The values in this table are calculated density, band gap and volume per atom for 9 crystals of 5 elements, obtained with PBEsol as implemented in GPAW 26.7.0. Unlike the other columns, the mean atomic mass follows directly from each formula.

| crystal | density (g/cm³) | band gap (eV) | mean atomic mass (u) | volume per atom (Å³) |
|---|---|---|---|---|
| ZrHfTa3NbC6 (Cm) | 11.840 | 0.000 | 81.46 | 11.424 |
| SrHfNbPbO6 (F-43m) | 8.150 | 0.000 | 66.22 | 13.492 |
| CdSn2PbTe3Se (Pmmm) | 7.249 | 0.000 | 127.35 | 29.173 |
| CuAgHgSnTe4 (C2) | 6.694 | 0.000 | 125.14 | 31.042 |
| ZrTaAl12WMo (Pmm2) | 5.832 | 0.000 | 54.73 | 15.584 |
| Ge2Sn2TeSeS2 (P1) | 5.600 | 0.320 | 81.67 | 24.218 |
| ZnCu2SnSe3S (Cm) | 5.507 | 0.000 | 72.52 | 21.868 |
| Mg3ZnSiGeO8 (P3m1) | 4.030 | 3.259 | 26.21 | 10.801 |
| K2SrNiN6O12 (Fm-3) | 2.957 | 1.101 | 22.75 | 12.778 |

A higher mean atomic mass is, as a rule, accompanied by a larger volume per atom. The tendency does not hold for ZrHfTa3NbC6 and ZrTaAl12WMo. Although the mean atomic mass of ZrHfTa3NbC6, 81.46 u, is higher than that of ZrTaAl12WMo, 54.73 u, its volume per atom of 11.424 Å³ is smaller than the 15.584 Å³ of ZrTaAl12WMo. At nearly equal mean atomic mass, 81.46 u for ZrHfTa3NbC6 and 81.67 u for Ge2Sn2TeSeS2, the two crystals differ clearly in volume per atom, with 11.424 Å³ and 24.218 Å³. The largest volume per atom in the table belongs to CuAgHgSnTe4, at 31.042 Å³, and the smallest to Mg3ZnSiGeO8, at 10.801 Å³.